**Minimum optical phonon frequency and minimum direct gap of crystals that contain tin**

For 10 crystals that contain tin I calculated the minimum optical phonon frequency and minimum direct gap with revPBE, using SIESTA. The results are in the table below.

```
crystal,min. optical phonon at Γ (cm⁻¹),minimum direct gap (eV)
SnCO4 (I-4),157.76,3.1
SnSiO4 (Cmmm),118.86,1.2
HfSnO4 (Cmmm),113.43,1.8
SnSiO3 (cubic perovskite),83.66,2.3
Ba2ZrSnO6 (P4/mmm),83.03,1.8
Cu2ZnSnS4 (I-4),68.21,0.2
CdSnSeS (Pmm2),39.49,1.2
ZrSnPb2O6 (P4/mmm),-106.23,2.1
Ca2ZrSnO6 (P4/mmm),-144.28,2.5
SnSiO4 (F-43m),-154.17,2.3
```

Minimum optical phonon frequency ranges from -154.17 cm⁻¹ for SnSiO4 (F-43m) up to 157.76 cm⁻¹ for SnCO4. I looked for a link between minimum optical phonon frequency and minimum direct gap here and did not find a clear one. Averaged over the 3 crystals that contain zirconium, the minimum optical phonon frequency is -55.83 cm⁻¹, against 61.03 cm⁻¹ for the rest. I list imaginary phonon frequencies as negative numbers in the table. Any negative entry therefore means the structure is not stable as given. Calculations of this kind don't show whether all of these crystals can be made. Some of them exist only on paper.